Crystals of space group Fm-3m and their calculated transverse speed of sound and shear modulus

Calculations with PBE in SIESTA 5.4.2 give the transverse speed of sound and shear modulus listed below for 11 crystals of space group Fm-3m. The column of mean atomic mass requires no calculation, as it is determined by the formula.

| crystal | transverse speed of sound (km/s) | shear modulus (GPa) | mean atomic mass (u) |
|---|---|---|---|
| SrTi2SnO6 | 4.34 | 101 | 39.8 |
| Cs2InBiBr6 | 1.28 | 7 | 106.9 |
| Cs2NaGaF6 | 2.05 | 19 | 47.3 |
| ZrNbCl6 | 3.05 | 26 | 49.6 |
| NaAsF6 | 1.72 | 8 | 26.5 |
| Cs2PtCl6 | 1.46 | 9 | 74.8 |
| Ba2ScNbO6 | 3.95 | 92 | 50.9 |
| NbW3 | 2.70 | 118 | 161.1 |
| NaSbF6 | 1.74 | 8 | 32.3 |
| FeCu2H6 | 1.47 | 12 | 21.0 |
| Cs2PtI6 | 1.09 | 6 | 135.8 |

- Among these crystals, the shear modulus of NbW3 is the highest, at 118 GPa. That of Cs2PtI6 is the lowest, at 6 GPa.
- In most cases, the crystals with a higher shear modulus are also those with a higher transverse speed of sound.
- An exception is found in NbW3 and Ba2ScNbO6: although the shear modulus of NbW3 is higher (118 GPa against 92 GPa), its transverse speed of sound is lower than that of Ba2ScNbO6 (2.70 km/s against 3.95 km/s).
- A further exception is FeCu2H6. Its shear modulus of 12 GPa is higher than the 8 GPa of NaSbF6, yet its transverse speed of sound, 1.47 km/s, is lower than that of NaSbF6 (1.74 km/s).